Using SIESTA and LDA, the band gap, lattice parameter a and formation energy were calculated for 10 crystals of space group P2, as listed in the table below. The mean atomic mass needs no calculation, since the formula alone fixes it.

```json
[
  {"crystal": "GeSn3Pb4", "band gap (eV)": 0.000, "mean atomic mass (u)": 157, "a (Å)": 6.5578, "formation energy (eV/atom)": 0.204},
  {"crystal": "AuPdSn6Bi2", "band gap (eV)": 0.000, "mean atomic mass (u)": 143, "a (Å)": 6.5338, "formation energy (eV/atom)": -0.140},
  {"crystal": "NiAuSn6Bi2", "band gap (eV)": 0.000, "mean atomic mass (u)": 139, "a (Å)": 6.4592, "formation energy (eV/atom)": -0.060},
  {"crystal": "Si4GeSn3", "band gap (eV)": 0.000, "mean atomic mass (u)": 68, "a (Å)": 5.8283, "formation energy (eV/atom)": 0.126},
  {"crystal": "TiTaWSi6", "band gap (eV)": 0.000, "mean atomic mass (u)": 65, "a (Å)": 4.6629, "formation energy (eV/atom)": -0.564},
  {"crystal": "TiTaMoSi6", "band gap (eV)": 0.000, "mean atomic mass (u)": 55, "a (Å)": 4.6589, "formation energy (eV/atom)": -0.610},
  {"crystal": "TiTaVSi6", "band gap (eV)": 0.000, "mean atomic mass (u)": 50, "a (Å)": 4.6174, "formation energy (eV/atom)": -0.611},
  {"crystal": "ZrHfTiMoO8", "band gap (eV)": 0.000, "mean atomic mass (u)": 45, "a (Å)": 5.5138, "formation energy (eV/atom)": -3.358},
  {"crystal": "Ti2Al5Ni", "band gap (eV)": 0.000, "mean atomic mass (u)": 36, "a (Å)": 4.6774, "formation energy (eV/atom)": -0.255},
  {"crystal": "MgZnMo2O8", "band gap (eV)": 2.288, "mean atomic mass (u)": 34, "a (Å)": 4.6284, "formation energy (eV/atom)": -2.562}
]
```

Of all the crystals listed, GeSn3Pb4 comes out with the largest lattice parameter a (6.5578 Å), while TiTaVSi6 has the smallest (4.6174 Å). In general, where the mean atomic mass is higher, the lattice parameter a is larger too, with some exceptions. TiTaWSi6 and ZrHfTiMoO8 go against this: TiTaWSi6 has a mean atomic mass of 65 u and ZrHfTiMoO8 one of 45 u, but the lattice parameter a is 4.6629 Å for TiTaWSi6 and 5.5138 Å for ZrHfTiMoO8, so that of TiTaWSi6 is smaller. For the 4 crystals that contain tin, the mean lattice parameter a is 6.3448 Å, while the other crystals average 4.7931 Å.